Crystals that contain lanthanum compared by density, formation energy and mean nearest-neighbour distance

These 11 crystals that contain lanthanum are listed with their density, formation energy and mean nearest-neighbour distance, which we calculated with r2SCAN in VASP 6.6.1. Unlike the other columns, the mean atomic mass is fixed by the formula rather than calculated. Whether all of these crystals can be made is not something these calculations show. Some exist only on paper so far.

```
crystal      structure  mean atomic mass (u)  density (g/cm³)  formation energy (eV/atom)  mean nearest-neighbour distance (Å)
LaIr3             R-3m                   179            15.97                       -0.60                                 2.75
La3Pt2             R-3                   161             9.60                       -1.08                                 3.00
LaPd5           P6/mmm                   112            10.05                       -0.61                                 2.76
La4MgIn3Ag8      Pm-3m                   112             7.93                       -0.37                                 3.11
Cs2NaLaBr6       Fm-3m                    91             3.88                       -2.24                                 3.13
La2SnS2N2        P-6m2                    70             5.65                       -1.00                                 2.51
La3TiBi2O9        Cmmm                    68             7.48                       -2.42                                 2.16
LaAlSi          I4_1md                    65             4.68                       -0.75                                 2.71
LaYIn2O6        P4/mmm                    55             6.60                       -2.39                                 2.22
LaTiFePbO6       F-43m                    55             7.46                       -2.65                                 2.12
NaLaTi2O6        I-42m                    35             5.09                       -3.37                                 2.06
```

A higher formation energy usually comes with a higher mean atomic mass here, with some exceptions. LaAlSi breaks this: its formation energy is higher than that of Cs2NaLaBr6, -0.75 eV/atom against -2.24 eV/atom, yet its mean atomic mass is lower, 65 u against 91 u. With formation energy values of -0.60 eV/atom and -0.61 eV/atom, LaIr3 and LaPd5 are close. Their mean atomic masses, 179 u and 112 u, are far apart. The formation energy spans from NaLaTi2O6, at -3.37 eV/atom, to La4MgIn3Ag8, at -0.37 eV/atom. The 4 crystals that contain oxygen have a mean formation energy of -2.71 eV/atom. For the others it is -0.95 eV/atom.